**Crystals that contain scandium: calculated mean nearest-neighbour distance and formation energy**

We calculated the mean nearest-neighbour distance and formation energy of 15 crystals that contain scandium with PBEsol in VASP 6.6.1. The results are collected in the table below.

| crystal | structure | mean nearest-neighbour distance (Å) | formation energy (eV/atom) |
|---|---|---|---|
| ScTi6Mo | P-6m2 | 2.8470 | 0.0962 |
| ScNbI2N2 | P-6m2 | 2.2685 | -0.6155 |
| Cs6Y2ScAs3Se3 | P-62m | 3.0624 | -0.6480 |
| Sc2Ga2InN5 | R3m | 2.1890 | -0.8397 |
| ScPt3 | Cu3Au type | 2.7953 | -1.0606 |
| ScTi4AlN2 | P-6m2 | 2.2808 | -1.1433 |
| Sc2AlGaN4 | Imm2 | 2.0825 | -1.3318 |
| La3ScP4 | Pm-3m | 2.9173 | -1.4341 |
| ScAlN2 | R3m | 1.9479 | -1.5003 |
| ScTaCO | P-6m2 | 2.1772 | -1.5714 |
| Cs2ScAuCl6 | P-3m1 | 2.7427 | -1.7151 |
| YSc3AlN5 | R3m | 2.2190 | -1.8171 |
| ScCuW2O8 | C2/c | 1.8949 | -2.2944 |
| ScBSF4 | F-43m | 1.8133 | -2.2971 |
| KScTi2O6 | P4/mmm | 2.0607 | -2.8632 |

The mean nearest-neighbour distance is largest for Cs6Y2ScAs3Se3, at 3.0624 Å, and smallest for ScBSF4, at 1.8133 Å. The table shows a tendency for the formation energy to increase with the mean nearest-neighbour distance. Some crystals do not fit this tendency. Compare La3ScP4 and ScNbI2N2. La3ScP4 has the larger mean nearest-neighbour distance, 2.9173 Å against 2.2685 Å. Its formation energy, however, is lower: -1.4341 eV/atom against -0.6155 eV/atom. A further exception is Cs2ScAuCl6 compared with Sc2Ga2InN5. The mean nearest-neighbour distance of Cs2ScAuCl6 is larger (2.7427 Å versus 2.1890 Å), while its formation energy is lower (-1.7151 eV/atom versus -0.8397 eV/atom).